**Crystals that contain niobium: elastic constant C33 and minimum optical phonon frequency**

With HSE06 in the unnamed plane-wave code, we calculate the elastic constant C33 and minimum optical phonon frequency of 13 crystals that contain niobium and list them below.

```json
[
  {"crystal": "NbCu6Mo (P4/mmm)", "C33 (GPa)": 196.5, "min. optical phonon at Γ (cm⁻¹)": 49},
  {"crystal": "Nb2V (I4/mmm)", "C33 (GPa)": 247.4, "min. optical phonon at Γ (cm⁻¹)": 154},
  {"crystal": "NbAl5Ni2 (I4/mmm)", "C33 (GPa)": 252.4, "min. optical phonon at Γ (cm⁻¹)": 150},
  {"crystal": "NbAl10W (P312)", "C33 (GPa)": 272.6, "min. optical phonon at Γ (cm⁻¹)": 130},
  {"crystal": "NbAl5Co4 (P4/mmm)", "C33 (GPa)": 308.1, "min. optical phonon at Γ (cm⁻¹)": 103},
  {"crystal": "Nb2Al3Ni (P6_3/mmc)", "C33 (GPa)": 335.3, "min. optical phonon at Γ (cm⁻¹)": 140},
  {"crystal": "Nb2Al3Pt (P6_3/mmc)", "C33 (GPa)": 351.9, "min. optical phonon at Γ (cm⁻¹)": 86},
  {"crystal": "NbMoSi (P-62m)", "C33 (GPa)": 367.5, "min. optical phonon at Γ (cm⁻¹)": 131},
  {"crystal": "Nb2Ru (I4/mmm)", "C33 (GPa)": 372.7, "min. optical phonon at Γ (cm⁻¹)": 157},
  {"crystal": "Nb2AlN (R-3m)", "C33 (GPa)": 376.4, "min. optical phonon at Γ (cm⁻¹)": 123},
  {"crystal": "Nb5WMo4 (P4/mmm)", "C33 (GPa)": 414.4, "min. optical phonon at Γ (cm⁻¹)": 43},
  {"crystal": "NbRuGe (P-6m2)", "C33 (GPa)": 424.6, "min. optical phonon at Γ (cm⁻¹)": 124},
  {"crystal": "NbMoSi4 (P4/mmm)", "C33 (GPa)": 484.9, "min. optical phonon at Γ (cm⁻¹)": 192}
]
```

The elastic constant C33 does not follow the minimum optical phonon frequency in any clear way across these crystals.